**Poisson's ratio, Debye temperature, shear modulus and volume per atom for crystals of space group Pmmm**

Listed: 15 crystals of space group Pmmm, with their Poisson's ratio, Debye temperature, shear modulus and volume per atom from MACE-MPA-0 calculations in MACE.

| crystal | Poisson's ratio | elastic Debye temperature (K) | shear modulus (GPa) | volume per atom (Å³) |
|---|---|---|---|---|
| Zr2TiNbN4 | 0.314 | 603 | 114.9 | 11.354 |
| Hf3NbN4 | 0.316 | 449 | 114.2 | 11.556 |
| Al8CoNi7 | 0.312 | 515 | 74.3 | 11.957 |
| YSc5N6 | 0.172 | 824 | 151.6 | 12.115 |
| TiCoCu2 | 0.378 | 310 | 35.3 | 12.755 |
| Fe3Ni5Pt4 | 0.312 | 373 | 91.8 | 12.976 |
| KNaTaNbO6 | 0.256 | 603 | 101.4 | 12.982 |
| CoNiW2 | 0.341 | 371 | 104.8 | 13.241 |
| Ni2CuSn | 0.312 | 362 | 62.0 | 13.343 |
| AlFePdRh | 0.388 | 318 | 44.8 | 13.981 |
| MnNiPdPt | 0.315 | 336 | 72.8 | 14.036 |
| MnFePdPt | 0.323 | 337 | 71.7 | 14.405 |
| MnFePt2 | 0.336 | 305 | 71.0 | 14.431 |
| TiMnGa2 | 0.283 | 393 | 57.5 | 14.767 |
| ReW6Mo | 0.366 | 299 | 90.5 | 16.097 |

Volume per atom: maximum 16.097 Å³ (ReW6Mo), minimum 11.354 Å³ (Zr2TiNbN4). Crystals with a higher Debye temperature mostly have a smaller volume per atom. Counterexample: TiMnGa2 and TiCoCu2. Debye temperature: 393 K and 310 K. Volume per atom: 14.767 Å³ and 12.755 Å³. So TiMnGa2 has the higher Debye temperature and yet the larger volume per atom. Mean volume per atom: 11.675 Å³ for the 3 crystals that contain nitrogen, 13.748 Å³ for the rest.